Formation energy and lattice parameter a results for crystals of space group P2_13

All values in this table were calculated with LDA, using VASP 6.6.1. It covers the formation energy and lattice parameter a of 14 crystals of space group P2_13.

| crystal | formation energy (eV/atom) | a (Å) |
|---|---|---|
| ZrTeO | -2.22 | 5.9754 |
| CoGe | -0.34 | 4.5309 |
| OsPb | 1.04 | 5.2877 |
| PdSi | -0.45 | 4.7980 |
| AlNi | -0.68 | 4.5370 |
| OsGe | 0.07 | 4.8786 |
| ZrSO | -2.84 | 5.6440 |
| FeSi | -0.71 | 4.3816 |
| CoSi | -0.77 | 4.3606 |
| BeAu | -0.21 | 4.6277 |
| NiSi | -0.51 | 4.4408 |
| RhSn | -0.50 | 5.0960 |
| RuSi | -0.67 | 4.6724 |
| CrSi | -0.33 | 4.5258 |

Of all entries, OsPb had the highest formation energy (1.04 eV/atom) and ZrSO the lowest (-2.84 eV/atom). No clear relation between the lattice parameter a and the formation energy was found in this table.